# Films with (11-20) faces: mean nearest-neighbour distance and band gap

The mean nearest-neighbour distance and band gap given here for 17 films with (11-20) faces came from PBEsol calculations run in GPAW.

```
crystal           crystal structure                    film  mean nearest-neighbour distance (Å)  band gap (eV)
BaSn5(11-20)                 P6/mmm                   5.3 Å                               3.0888          0.000
Ti(11-20)                         –  7 Å, Ti at the surface                               2.7219          0.000
Zr(11-20)                       hcp                   8.0 Å                               3.0002          0.000
ZnSnTeC(11-20)                  R3m                   5.7 Å                               2.0858          0.000
NaCrS2(11-20)                 P-3m1                   3.5 Å                               2.3844          0.000
LiMoC2(11-20)                  R-3m                   4.6 Å                               2.0321          0.000
TaSi3C4(11-20)                 P3m1                   6.3 Å                               1.8471          0.428
BaSrPI(11-20)                   R3m                   6.9 Å                               3.0408          0.736
Al2PN(11-20)                    R3m                  10.3 Å                               1.9925          0.737
BaSrZnAs2(11-20)               P3m1                   8.7 Å                               2.7433          0.863
AlInAs2(11-20)                 P3m1                  16.6 Å                               2.4948          0.970
Al2AsP(11-20)                  P3m1                  11.8 Å                               2.3711          1.536
AlTlSeS(11-20)                  R3m                   3.7 Å                               2.5346          1.707
Cd2SeS(11-20)                     –  8 Å, Se at the surface                               2.5163          1.790
ZnCdSe2(11-20)                 P3m1                   6.2 Å                               2.4472          1.937
Zn4Te2SeS(11-20)               P3m1                   4.1 Å                               2.3893          2.828
LuF3(11-20)                   P-3m1                   3.9 Å                               2.1363          6.551
```

Across these crystals, the mean nearest-neighbour distance and the band gap varied without any clear relation to each other. BaSn5(11-20) came out with the largest mean nearest-neighbour distance (3.0888 Å), while TaSi3C4(11-20) had the smallest (1.8471 Å). The mean nearest-neighbour distance was about the same for NaCrS2(11-20) (2.3844 Å) and Zn4Te2SeS(11-20) (2.3893 Å), while the band gap was not: 0.000 eV for NaCrS2(11-20), 2.828 eV for Zn4Te2SeS(11-20).